### Crystals that contain lithium: mean nearest-neighbour distance, Young's modulus and elastic constant C11

The table below gives the mean nearest-neighbour distance, Young's modulus and elastic constant C11 of 15 crystals that contain lithium. I calculated all values with PET-OMAD-S in UPET.

| crystal | structure | mean nearest-neighbour distance (Å) | Young's modulus (GPa) | C11 (GPa) |
|---|---|---|---|---|
| KLiSe | P4/nmm | 2.8493 | 38.2 | 48.7 |
| LiZnCu2 | Heusler | 2.5020 | 63.4 | 94.0 |
| LiPd | CsCl type | 2.5449 | 90.7 | 109.8 |
| KLiTe | P6_3/mmc | 3.0185 | 30.8 | 42.4 |
| Li2GaAu | F-43m | 2.6571 | 75.8 | 81.4 |
| Li2AlAg | F-43m | 2.6986 | 68.3 | 67.4 |
| LiNO3 | R-3c | 1.4316 | 76.3 | 109.9 |
| LiCu2 | CdI2 type | 2.5382 | 86.4 | 163.7 |
| LiBe2SiGe | P4/nmm | 2.3612 | 109.3 | 126.8 |
| LiAlPI | R3m | 2.4093 | 22.6 | 39.4 |
| Li2InPt | F-43m | 2.7256 | 57.8 | 87.1 |
| LiMgCdPd | F-43m | 2.7760 | 66.2 | 83.0 |
| LiTaO3 | R-3 | 1.9569 | 88.5 | 222.8 |
| LiGa2Pt | Heusler | 2.6348 | 61.2 | 113.0 |
| LiZn3 | P6_3/mmc | 2.6469 | 89.6 | 104.0 |

Crystals with a higher elastic constant C11 mostly have a higher Young's modulus as well. Compared with Li2GaAu, LiGa2Pt has a higher elastic constant C11, 113.0 GPa against 81.4 GPa. Its Young's modulus, however, is lower: 61.2 GPa for LiGa2Pt and 75.8 GPa for Li2GaAu. LiCu2 and LiPd form another exception. In my results the elastic constant C11 of LiCu2 is 163.7 GPa and that of LiPd is 109.8 GPa, making it the higher elastic constant C11 of the two. The Young's modulus of LiCu2, however, is 86.4 GPa, which is lower than the 90.7 GPa found for LiPd. Of the crystals in the table, LiBe2SiGe has the highest Young's modulus (109.3 GPa) and LiAlPI the lowest (22.6 GPa).